Using GPAW and PBE, we calculated the maximum shift of a host atom and outward shift of the neighbours of 11 germanium vacancies in crystals that contain tin, and the table that follows lists them for each crystal.

```
crystal     crystal structure                                                defect  max. shift of a host atom (Å)  mean outward shift of neighbours (Å)
Si4Ge5Sn                   Cm            Ge vacancy (site 3 of 5), cell of 29 atoms                          1.945                                -0.504
Ge9Sn                      Cm            Ge vacancy (site 7 of 9), cell of 29 atoms                          1.855                                -0.501
GeSn                     R-3m                          Ge vacancy, cell of 27 atoms                          0.675                                -0.470
SiGe2Sn                  Pmm2  Ge vacancy (next to 2 Ge and 2 Sn), cell of 31 atoms                          0.529                                -0.421
Si6GeSn                   R3m                          Ge vacancy, cell of 31 atoms                          1.238                                -0.383
Si3Ge7Sn2                P3m1            Ge vacancy (site 3 of 7), cell of 35 atoms                          0.744                                -0.318
Si6Ge5Sn                 P3m1            Ge vacancy (site 1 of 5), cell of 35 atoms                          0.328                                -0.312
Si2Ge3SnN8                 Pm            Ge vacancy (site 3 of 3), cell of 27 atoms                          0.336                                -0.058
Ge2SnTe2Se               P3m1            Ge vacancy (3-fold site), cell of 23 atoms                          0.375                                -0.007
Ge4SnTe4S                  Cm           Ge vacancy (next to 3 Te), cell of 29 atoms                          0.516                                 0.065
Ge4SnC3                  P3m1            Ge vacancy (site 4 of 4), cell of 31 atoms                          0.495                                 0.359
```

If you plot the outward shift of the neighbours against the maximum shift of a host atom, most points follow a falling trend, so a larger maximum shift of a host atom usually means a smaller outward shift of the neighbours. Contrary to this tendency, the Ge vacancy in Ge4SnTe4S has a larger maximum shift of a host atom than the Ge vacancy in Si6Ge5Sn (0.516 Å against 0.328 Å), while its outward shift of the neighbours is larger (0.065 Å against -0.312 Å). As for the maximum shift of a host atom, the two ends of the range are marked by the Ge vacancy in Si4Ge5Sn with 1.945 Å and by the Ge vacancy in Si6Ge5Sn with 0.328 Å.